## Computed substitution energy, change in volume per atom and density of states near the Fermi level for a set of fluorine-doped crystals

Calculated values of substitution energy, change in volume per atom and density of states near the Fermi level are given for 8 fluorine-doped crystals. All calculations were carried out in VASP at the PBEsol level.

```
crystal  crystal structure                                                               defect  substitution energy (eV)  change in volume (%)  DOS within 0.4 eV of the Fermi level (states/eV per atom)
PtRuO4                Cmmm                                            F-doped, cell of 24 atoms                      0.01                  1.24                                                      0.552
Nb2N                 P-31m                                            F-doped, cell of 27 atoms                      2.76                  1.23                                                      0.518
IrO2              P4_2/mnm                                            F-doped, cell of 24 atoms                      0.57                  1.08                                                      0.462
Re2N              P6_3/mmc                                            F-doped, cell of 24 atoms                      1.33                  1.93                                                      0.389
ZrN              rock salt                                            F-doped, cell of 32 atoms                      0.40                  1.17                                                      0.325
TaN              NiAs type  F-doped, −1.5% biaxial strain in the (0001) plane, cell of 36 atoms                      1.39                  0.94                                                      0.280
Hf4BC3               Pm-3m                                            F-doped, cell of 32 atoms                     -3.81                 -0.05                                                      0.196
WC                 WC type  F-doped, −1.5% biaxial strain in the (0001) plane, cell of 36 atoms                      1.45                  0.63                                                      0.185
```

Of the crystals listed, F-doped PtRuO4 has the highest density of states near the Fermi level, 0.552 states/eV per atom, and F-doped WC has the lowest density of states near the Fermi level, 0.185 states/eV per atom. When the crystals are compared in pairs, the one with the larger change in volume per atom usually also has the higher density of states near the Fermi level. A counterexample is F-doped Re2N, whose change in volume per atom (1.93 %) is larger than that of F-doped Nb2N (1.23 %) but whose density of states near the Fermi level (0.389 states/eV per atom) is lower than the value for F-doped Nb2N (0.518 states/eV per atom). Only neutral defects are treated, and atoms added or removed are exchanged with the pure elements.